### Films with (110) faces: ionisation energy, electron affinity and band gap

The table below lists the ionisation energy, electron affinity and band gap of 8 films with (110) faces, all calculated with PBE+D3(BJ) in GPAW. Before these calculations, the crystal structures had been relaxed with LDA.

```
crystal	crystal structure	film	ionisation energy (eV)	electron affinity (eV)	band gap (eV)
GaSb(110)	zinc blende	8.6 Å	4.507	3.9	0.6
ZnSnP2(110)	I-42d	7.9 Å	5.118	4.5	0.7
Mg3Cd2O5(110)	–	8 Å, Cd at the surface	5.255	4.3	0.9
SiS2(110)	I-42d	17.1 Å	6.669	4.3	2.4
MgO(110)	–	8 Å, Mg at the surface	5.439	2.6	2.8
Si2N2O(110)	Cmc2_1	4.7 Å	6.551	3.1	3.5
BeSe(110)	zinc blende	3.6 Å	6.085	1.2	4.9
SiO2(110)	C222_1	4.3 Å	8.334	2.7	5.6
```

- Where the electron affinity is larger, the band gap is mostly smaller.
- The tendency has exceptions, among them Mg3Cd2O5(110) and GaSb(110). Although the electron affinity of Mg3Cd2O5(110) is larger, at 4.3 eV against 3.9 eV, its band gap is larger: 0.9 eV against 0.6 eV.
- ZnSnP2(110) tops the list for electron affinity with 4.5 eV, while BeSe(110) comes last with 1.2 eV.